Crystals that contain gallium and their computed formation energy and density of states near the Fermi level

For 6 crystals that contain gallium, we calculated formation energy and density of states near the Fermi level with PBE as implemented in GPAW, and the results are collected below. The mean atomic mass in the table is not a calculated result: it follows directly from the chemical formula.

```
crystal           formation energy (eV/atom)  DOS within 0.2 eV of the Fermi level (states/eV per atom)  mean atomic mass (u)
Nb6GaPb (Pm-3)                         −0.03                                                       1.51                104.29
Mn6GaGe (P4/mmm)                        0.01                                                       1.17                 59.00
VGaGe2 (P6_3mc)                         0.32                                                       0.66                 66.48
YGa2Pd (Cmmm)                          −0.75                                                       0.52                 83.69
GaMoSi (P3_212)                        −0.28                                                       0.52                 64.59
YTaGa6 (I4mm)                          −0.30                                                       0.32                 86.02
```

- Looking at the formation energy, VGaGe2 sits at the top with 0.32 eV/atom, while YGa2Pd is at the bottom with −0.75 eV/atom.
- As a rule, crystals with a higher formation energy here also have a higher density of states near the Fermi level, though not every pair follows it.
- Look at VGaGe2 and Nb6GaPb to see that the rule is not strict: VGaGe2 has a higher formation energy (0.32 eV/atom against −0.03 eV/atom), but a lower density of states near the Fermi level (0.66 states/eV per atom against 1.51 states/eV per atom).